The distance to the site's neighbours, change in volume per atom and maximum gap near the Fermi level of 7 point defects in crystals that contain nitrogen were calculated with PBEsol. The program was Quantum ESPRESSO. The results are in the table.

| crystal | crystal structure | defect | mean distance to neighbours (Å) | change in volume (%) | max. gap near the Fermi level (eV) |
|---|---|---|---|---|---|
| YSc4N5 | I4/m | 20% O | 2.313 | -1.08 | 0.316 |
| Sc4InN5 | R-3m | 6.67% O | 2.279 | -0.32 | 0.549 |
| BN | zinc blende | C-doped, cell of 54 atoms | 1.575 | 0.55 | 3.964 |
| Al3Ga2InN6 | P3m1 | Ge-doped, cell of 36 atoms | 1.898 | 0.76 | 0.393 |
| GaIn3N4 | P-42m | 8.33% Pb, +0.75% biaxial strain in the (001) plane | 2.215 | 1.09 | 0.393 |
| AlGa2N3 | P3m1 | 8.33% O | 2.003 | 1.24 | 1.825 |
| Sc3In2N5 | R-3m | 20% S | 2.630 | 10.45 | 0.277 |

The maximum gap near the Fermi level and the change in volume per atom show no clear relation in this table.